Densities of states near the Fermi level in crystals that contain titanium, computed values

This table holds the densities of states near the Fermi level of 11 crystals that contain titanium. The numbers come from PBE calculations run in CP2K 2026.2. The crystal structures were relaxed beforehand with another method, PBEsol. No calculation is needed for the mean atomic mass. The formula gives it.

```json
[
  {"crystal": "Ti2Ta2NbC5", "structure": "R3m", "mean atomic mass (u)": 61.06, "DOS within 0.2 eV of the Fermi level (states/eV per atom)": 0.31},
  {"crystal": "ZrTi2NbN4", "structure": "R3m", "mean atomic mass (u)": 41.99, "DOS within 0.2 eV of the Fermi level (states/eV per atom)": 0.39},
  {"crystal": "TiRePb2O6", "structure": "Fm-3m", "mean atomic mass (u)": 74.45, "DOS within 0.2 eV of the Fermi level (states/eV per atom)": 0.43},
  {"crystal": "Ti2NbAl5", "structure": "P4/mmm", "mean atomic mass (u)": 40.44, "DOS within 0.2 eV of the Fermi level (states/eV per atom)": 0.46},
  {"crystal": "Ti2TaAl5", "structure": "P4/mmm", "mean atomic mass (u)": 51.45, "DOS within 0.2 eV of the Fermi level (states/eV per atom)": 0.50},
  {"crystal": "ScTi3O4", "structure": "Cmmm", "mean atomic mass (u)": 31.57, "DOS within 0.2 eV of the Fermi level (states/eV per atom)": 0.54},
  {"crystal": "TiNbAl5Mo", "structure": "P4/mmm", "mean atomic mass (u)": 46.45, "DOS within 0.2 eV of the Fermi level (states/eV per atom)": 0.58},
  {"crystal": "Ti2GaSeS2", "structure": "C2", "mean atomic mass (u)": 51.42, "DOS within 0.2 eV of the Fermi level (states/eV per atom)": 0.65},
  {"crystal": "TiTaRu2", "structure": "P4/mmm", "mean atomic mass (u)": 107.74, "DOS within 0.2 eV of the Fermi level (states/eV per atom)": 0.76},
  {"crystal": "TiTa", "structure": "Cmmm", "mean atomic mass (u)": 114.41, "DOS within 0.2 eV of the Fermi level (states/eV per atom)": 1.75},
  {"crystal": "TiV", "structure": "I4_1/amd", "mean atomic mass (u)": 49.40, "DOS within 0.2 eV of the Fermi level (states/eV per atom)": 1.95}
]
```

In this table, mean atomic mass and density of states near the Fermi level show no clear relation. 4 crystals in the table contain niobium. Their mean density of states near the Fermi level is 0.43 states/eV per atom. For the others, the mean is 0.94 states/eV per atom. Whether all of these crystals can be made is not clear from these calculations. Some of them exist only on paper.